Crystals of space group C2/m: density of states near the Fermi level, degree of spin polarisation near the Fermi level and maximum atomic spin moment

Here we list density of states near the Fermi level, degree of spin polarisation near the Fermi level and maximum atomic spin moment for 11 crystals of space group C2/m. The calculations used r2SCAN and were run in the unnamed plane-wave code. The structures used here come from an earlier relaxation with PBE. Note on mean atomic mass: it is derived from the formula alone.

| crystal | DOS within 0.2 eV of the Fermi level (states/eV per atom) | degree of spin polarisation (%) | max. spin moment of an atom (μB) | mean atomic mass (u) |
|---|---|---|---|---|
| Nb4CrN5 | 0.4 | 5 | 2.329 | 49.4 |
| Nb3Cr2N5 | 0.4 | 14 | 2.407 | 45.3 |
| CoNi2Ru | 1.1 | 39 | 1.928 | 69.3 |
| FeCo | 0.5 | 49 | 2.958 | 57.4 |
| MgNiPd2O4 | 0.3 | 58 | 0.445 | 45.0 |
| Fe2NiPt | 0.8 | 61 | 3.076 | 91.4 |
| FeNi | 0.8 | 65 | 2.961 | 57.3 |
| CoCu | 0.7 | 65 | 1.946 | 61.2 |
| CoNi2Pt | 1.0 | 70 | 2.045 | 92.8 |
| CoPd | 0.9 | 72 | 2.199 | 82.7 |
| Cr3Te4 | 0.3 | 98 | 3.543 | 95.2 |

As a rule of thumb, a higher degree of spin polarisation near the Fermi level comes with a higher mean atomic mass in this table. Some crystals do not follow it. The trend does not hold for FeNi and CoNi2Ru. Degree of spin polarisation near the Fermi level: 65 % for FeNi, 39 % for CoNi2Ru. Mean atomic mass: 57.3 u for FeNi, 69.3 u for CoNi2Ru. So FeNi has the higher degree of spin polarisation near the Fermi level, but its mean atomic mass is lower. Cr3Te4 has the highest degree of spin polarisation near the Fermi level in the table, 98 %. Nb4CrN5 has the lowest degree of spin polarisation near the Fermi level, 5 %.